## Results for point defects in crystals that contain sulfur: change in volume per atom and distance to the site's neighbours

Calculations with PET-OMAD-S in UPET provided the change in volume per atom and distance to the site's neighbours of 13 point defects in crystals that contain sulfur, which are listed in the table below.

```
crystal       crystal structure                      defect  change in volume (%)  mean distance to neighbours (Å)
Sn4PbTe4S                I4/mmm                    12.5% Sb                -0.091                            3.092
ScTlS2                 P6_3/mmc  Ca-doped, cell of 32 atoms                -1.521                            2.947
Cd3SeS2                  I4/mmm                      25% As                 1.719                            2.768
GaCuS2                    I-42d  Pb-doped, cell of 32 atoms                 4.816                            2.725
CdSnS3                      R32  Sb-doped, cell of 40 atoms                 1.231                            2.711
Nb2CS                  P6_3/mmc  Se-doped, cell of 32 atoms                 0.858                            2.663
Zn2SeS                    P-4m2  Br-doped, cell of 32 atoms                 2.167                            2.654
MoSn3S8                    R-3m  Sb-doped, cell of 24 atoms                 3.275                            2.561
CdCu2SnTe2S2               Fmm2                    12.5% Ga                -0.381                            2.512
CdSbS2Br                   C2/m  Al-doped, cell of 30 atoms                -0.948                            2.493
Zr4Al2CS                  P-3m1   P-doped, cell of 32 atoms                 2.264                            2.464
Ge2TeS                       Pm                       25% P                -2.023                            2.459
TaCu3S4                   P-43m                    8.33% Zn                 0.366                            2.382
```

The distance to the site's neighbours and the change in volume per atom show no clear relation in this table. Of all entries, Pb-doped GaCuS2 shows the largest change in volume per atom and Ge2TeS with 25% P the smallest, with values of 4.816 % and -2.023 %.